### Results for films that contain potassium: band gap and ionisation energy

I ran LDA calculations in CP2K 2026.2 for 9 films that contain potassium, and the table gives the resulting band gap and ionisation energy. All structures had been relaxed with PBE first, and the calculations here were done on those.

| crystal | crystal structure | film | band gap (eV) | ionisation energy (eV) |
|---|---|---|---|---|
| K4ZnP2(11-20) | R-3m | 5.7 Å | 0.56 | 2.3 |
| K2NaAlAs2(010) | Ibam | 22.7 Å | 0.76 | 2.2 |
| K2Pb2SbP(11-20) | P3m1 | 4.4 Å | 0.78 | 3.8 |
| K2CdSiSe4(100) | I-4 | 11.3 Å | 1.55 | 5.3 |
| K2MgMnF6(110) | C2/m | 6.2 Å | 2.12 | 4.2 |
| KLaTi2O6(100) | I-42m | 11.1 Å | 2.28 | 6.3 |
| KIO4(001) | I4_1/a | 6.5 Å | 2.76 | 7.8 |
| Cs2KScCl6(110) | Fm-3m | 7.8 Å | 3.94 | 6.6 |
| K2NaCl3(110) | I4/mmm | 12.4 Å | 4.54 | 6.5 |

K2NaCl3(110) had the largest band gap in the table (4.54 eV), and K4ZnP2(11-20) had the smallest band gap (0.56 eV). Crystals with a higher ionisation energy mostly had a larger band gap as well. KIO4(001) and K2NaCl3(110) did not fit this. The ionisation energy of KIO4(001) was higher (7.8 eV against 6.5 eV), but its band gap was smaller, 2.76 eV against 4.54 eV.